## Point defects in crystals that contain silicon: maximum shift of a host atom and outward shift of the neighbours

We have now calculated the maximum shift of a host atom and outward shift of the neighbours for 9 point defects in crystals that contain silicon, using Tersoff in LAMMPS 22 Jul 2025, and the results are collected in the table.

```
crystal,crystal structure,defect,max. shift of a host atom (Å),mean outward shift of neighbours (Å)
SiO2,P4_32_12,"O vacancy, cell of 23 atoms",1.120,-0.27
Si3C,P-4m2,"C vacancy, +1.2% biaxial strain in the (001) plane, cell of 31 atoms",0.255,-0.04
Si2Ge,Cm,"Ge-on-Si antisite (site 2 of 8), cell of 24 atoms",0.038,0.03
SiGe,R-3m,"Ge-on-Si antisite, cell of 52 atoms",0.034,0.03
Si5Ge,Cm,"Ge-on-Si antisite (site 5 of 10), cell of 36 atoms",0.054,0.04
SiGe3,P-6m2,"Ge vacancy (site 1 of 3), cell of 31 atoms",0.144,0.09
Si3Ge,Cm,"Si vacancy (site 5 of 6), cell of 31 atoms",0.805,0.18
Si3Ge5,Pmm2,"Si vacancy (next to 3 Ge and 1 Si), +0.75% biaxial strain in the (100) plane, cell of 31 atoms",0.274,0.19
SiC,R3m,"Si-on-C antisite, +2% biaxial strain in the (111) plane, cell of 54 atoms",0.270,0.25
```

At the top end of the outward shift of the neighbours column is the Si-on-C antisite in SiC (0.25 Å), and at the bottom end is the O vacancy in SiO2 (−0.27 Å). Knowing the maximum shift of a host atom of a crystal in this table tells us little about its outward shift of the neighbours.